For 14 crystals of three elements, the net spin moments per atom were calculated with PBE using Quantum ESPRESSO 7.5, and the results are collected in the table. Before these calculations, the structures were relaxed with LDA. The mean atomic mass was derived from the formula of each crystal rather than calculated.

```
crystal	structure	mean atomic mass (u)	net moment per atom (μB)
TiInNi	Amm2	74	0.20
HfVO4	Pmc2_1	49	0.16
Co2Cu11Ag3	P3m1	71	0.00
ZrGa6Fe6	Immm	65	0.79
TiAlNi	Amm2	45	0.17
FeNiB2	Amm2	34	0.19
HfGa6Fe6	Immm	72	0.78
VCrO4	Cmmm	28	0.50
CoPt3O6	Cmmm	74	0.30
VFeO4	Cmmm	28	0.25
ScTiO3	R3c	28	0.17
SrRuO3	cubic perovskite	47	0.32
In2CoNi	P4/mmm	87	0.14
SrMg4Ti	P-6m2	39	0.21
```

Within this set, knowing the net spin moment per atom of a crystal said little about its mean atomic mass.